**Calculated volume per atom and band gap for crystals that contain gallium**

Each row holds one of 13 crystals that contain gallium, with its volume per atom and band gap as calculated by PBEsol in ABINIT.

```
crystal             volume per atom (Å³)  band gap (eV)
GaInSb2 (P-4m2)                   31.523            0.0
GaSb2P3 (P-6m2)                   24.498            0.0
GaInAsP (Pmm2)                    23.963            0.2
Al3Ga2InAs3P3 (Cm)                22.316            1.2
AlGa3P4 (Amm2)                    20.264            1.4
CsGaO2 (Fd-3m)                    18.500            3.1
Ga2S3 (R-3c)                      17.978            0.5
Ga2Ru (P4/mmm)                    16.584            0.0
Ga2PN (P-4m2)                     15.393            0.0
GaIn5N6 (P3m1)                    14.846            0.0
Ga4AsN3 (P-43m)                   13.846            0.0
YAl2GaO6 (R32)                     9.664            2.7
Al2GaN3 (P-3m1)                    8.653            2.9
```

Knowing the volume per atom of a crystal here tells little about its band gap. The mean band gap is 2.0 eV among the 4 crystals that contain aluminium and 0.4 eV among the others. Band gaps calculated with PBEsol usually come out smaller than measured ones. These calculations do not show whether all of these crystals can be made, and some exist only on paper.